For 11 crystals of space group P3m1 that contain bromine we compute the lattice parameter c and Fermi velocity with PBEsol, using VASP, and collect the results in the table below.

<table>
<tr><th>crystal</th><th>c (Å)</th><th>mean Fermi velocity (×10⁵ m/s)</th></tr>
<tr><td>Ni2PBr</td><td>6.755</td><td>2.6</td></tr>
<tr><td>FeNiAsBr</td><td>6.171</td><td>1.9</td></tr>
<tr><td>Cd2BiBr</td><td>6.850</td><td>4.4</td></tr>
<tr><td>Ni2BrN</td><td>6.066</td><td>2.3</td></tr>
<tr><td>MnNiAsBr</td><td>6.156</td><td>2.8</td></tr>
<tr><td>AgHgBrCl</td><td>7.937</td><td>1.6</td></tr>
<tr><td>Mn2PBr</td><td>7.549</td><td>2.1</td></tr>
<tr><td>Cd2AsBr</td><td>7.133</td><td>4.2</td></tr>
<tr><td>Cu2AsBr</td><td>7.231</td><td>5.4</td></tr>
<tr><td>Hg2AsBr</td><td>7.281</td><td>6.8</td></tr>
<tr><td>FeNiPBr</td><td>6.149</td><td>1.6</td></tr>
</table>

The lattice parameter c does not follow the Fermi velocity in any evident way here. The 5 crystals that contain nickel have a mean Fermi velocity of 2.2 ×10⁵ m/s, the others one of 4.1 ×10⁵ m/s.